Logged here are 16 crystals that contain yttrium with their minimum direct gap, density and mean nearest-neighbour distance, computed at the PBEsol level using SIESTA 5.4.2. The mean atomic mass given in the table is simply taken from the formula of each crystal.

| crystal | structure | minimum direct gap (eV) | mean atomic mass (u) | density (g/cm³) | mean nearest-neighbour distance (Å) |
|---|---|---|---|---|---|
| YAlO3 | I4/mcm | 3.618 | 32.8 | 5.4 | 1.966 |
| YScO3 | P3m1 | 4.019 | 36.4 | 5.0 | 2.154 |
| Y3AlO6 | R3 | 4.667 | 39.0 | 5.2 | 2.034 |
| YInF6 | P4/mmm | 4.529 | 39.7 | 3.4 | 2.108 |
| YNbO4 | Cmmm | 2.348 | 41.0 | 5.2 | 2.020 |
| Y3CF5 | P-62m | 1.184 | 41.5 | 4.9 | 2.269 |
| YTaNbAlO8 | P2 | 3.515 | 43.1 | 6.3 | 1.933 |
| YGa3N4 | P-43m | 1.881 | 44.3 | 5.6 | 2.019 |
| Y2O3 | P-3m1 | 4.516 | 45.2 | 5.6 | 2.262 |
| YCuO2 | P6_3/mmc | 2.667 | 46.1 | 5.0 | 1.931 |
| Y2MgS4 | spinel | 1.624 | 47.2 | 3.2 | 2.562 |
| Y2ScInN4 | I4/mmm | 0.517 | 49.2 | 6.1 | 2.312 |
| Na2YSe2F | Cmmm | 1.562 | 52.0 | 3.6 | 2.568 |
| YScIn2N4 | I-4m2 | 1.136 | 52.4 | 6.7 | 2.271 |
| YBiSbBrO4 | I4/mmm | 1.333 | 70.4 | 7.0 | 2.347 |
| KYTe2 | R-3m | 2.086 | 95.8 | 4.6 | 3.170 |

Of the crystals listed, Y3AlO6 has the largest minimum direct gap, at 4.667 eV, whilst Y2ScInN4 has the smallest, at 0.517 eV. On the whole, crystals with a larger minimum direct gap have a lower mean atomic mass. The tendency is not without exceptions. Compare KYTe2 and Y3CF5. Although KYTe2 has the larger minimum direct gap (2.086 eV, with 1.184 eV for Y3CF5), its mean atomic mass is higher, at 95.8 u against 41.5 u. Of the crystals listed, 3 contain nitrogen. Their mean minimum direct gap is 1.178 eV, whilst the others come to 2.898 eV.